The table below lists band gap and volume per atom for 15 crystals of space group I-42m, all calculated with PBEsol in VASP.

| crystal | band gap (eV) | volume per atom (Å³) |
|---|---|---|
| Si5Sn3 | 0.0 | 19.58 |
| Tl2FeGeTe4 | 0.0 | 29.25 |
| CdCu2PbTe4 | 0.0 | 30.29 |
| Hg4TeS3 | 0.0 | 27.58 |
| LiZr4CuSb6 | 0.0 | 21.76 |
| ZnAg2SnTe4 | 0.0 | 31.21 |
| Al4GeSb2Te | 0.9 | 27.98 |
| Hf3SnS8 | 1.0 | 20.02 |
| Li2CdSnSe4 | 1.2 | 25.59 |
| Al3InAs4 | 1.3 | 24.09 |
| CaTi2PbO6 | 1.8 | 11.59 |
| ZnAl2Se4 | 2.0 | 23.42 |
| Li2GePbS4 | 2.2 | 20.24 |
| Zr2GeSnO8 | 2.5 | 10.88 |
| KScZr2O6 | 3.1 | 12.72 |

ZnAg2SnTe4 has the largest volume per atom here (31.21 Å³), and Zr2GeSnO8 the smallest (10.88 Å³). Crystals with a larger volume per atom mostly have a smaller band gap, though not in every case.

Li2CdSnSe4 goes against this: its volume per atom is larger than that of Si5Sn3 (25.59 Å³ against 19.58 Å³), yet its band gap is larger, 1.2 eV against 0.0 eV. Splitting the table, the 3 crystals that contain oxygen average 11.73 Å³ in volume per atom, and the others 25.08 Å³.

Calculated at the PBEsol level, band gaps are typically smaller than measured.